**Calculated maximum zone-centre phonon frequency without LO shift and volume per atom of crystals with the half-Heusler structure that contain carbon**

The 9 crystals with the half-Heusler structure that contain carbon in the table were treated with PBEsol in VASP 6.6.1, and their maximum zone-centre phonon frequency without LO shift and volume per atom are given as calculated. The mean atomic mass requires no calculation, since the formula alone fixes it.

| crystal | max. phonon at Γ, no LO shift (cm⁻¹) | mean atomic mass (u) | volume per atom (Å³) |
|---|---|---|---|
| GaAgC | 154 | 63.2 | 13.51 |
| NiPbC | 212 | 92.6 | 15.22 |
| AlInC | 221 | 51.3 | 16.13 |
| NiSnC | 253 | 63.1 | 13.90 |
| ZnAlC | 269 | 34.8 | 12.03 |
| LiTlC | 329 | 74.4 | 13.98 |
| LiInC | 412 | 44.6 | 12.79 |
| LiGaC | 542 | 29.6 | 10.00 |
| LiAlC | 594 | 15.3 | 9.75 |

Among these crystals, the volume per atom is largest for AlInC (16.13 Å³) and smallest for LiAlC (9.75 Å³). Ordered by mean atomic mass, the crystals fall roughly into the same order of volume per atom. GaAgC is an exception: its mean atomic mass is higher than that of AlInC (63.2 u against 51.3 u), yet its volume per atom is smaller (13.51 Å³ against 16.13 Å³). Replacing one element by its heavier group neighbours raises the volume per atom at every step: LiAlC 9.75 Å³, LiGaC 10.00 Å³, LiInC 12.79 Å³, LiTlC 13.98 Å³.